Calculated work function and density of states near the Fermi level of films that contain indium

The work function and density of states near the Fermi level of 10 films that contain indium follow, all computed in SIESTA with LDA. The crystal structures come from an earlier relaxation with PBE.

| crystal | crystal structure | film | work function (eV) | DOS within 0.2 eV of the Fermi level (states/eV per atom) |
|---|---|---|---|---|
| Ba6AlIn2As3(010) | – | 8 Å, In at the surface | 2.10 | 0.951 |
| NaYInAg(110) | P4mm | 10.3 Å | 2.93 | 0.634 |
| InAg3Sn2(100) | – | 7 Å, Sn at the surface | 4.38 | 0.572 |
| NaIn(110) | CsCl type | 13.4 Å | 2.57 | 0.529 |
| InSn(110) | P4/mmm | 7.0 Å | 4.11 | 0.457 |
| InAg(100) | – | 7 Å, In at the surface | 4.34 | 0.422 |
| Ga2InAg3(100) | – | 7 Å, Ga at the surface | 4.51 | 0.382 |
| InAgAu3(11-20) | P3m1 | 9.2 Å | 4.92 | 0.344 |
| Al2InAg3(100) | – | 7 Å, Al at the surface | 4.48 | 0.344 |
| In3Ag5(11-20) | P-3m1 | 7.8 Å | 4.21 | 0.316 |

At the top in density of states near the Fermi level stands Ba6AlIn2As3(010) with 0.951 states/eV per atom, at the bottom In3Ag5(11-20) with 0.316 states/eV per atom. Across the table, work functions and densities of states near the Fermi level mostly move in opposite directions. Not every pair follows the rule. The work function of Ga2InAg3(100) is larger than that of In3Ag5(11-20), 4.51 eV against 4.21 eV, yet its density of states near the Fermi level, 0.382 states/eV per atom, is higher than that of In3Ag5(11-20), 0.316 states/eV per atom. The 7 crystals that contain silver have a mean density of states near the Fermi level of 0.431 states/eV per atom, the rest 0.646 states/eV per atom.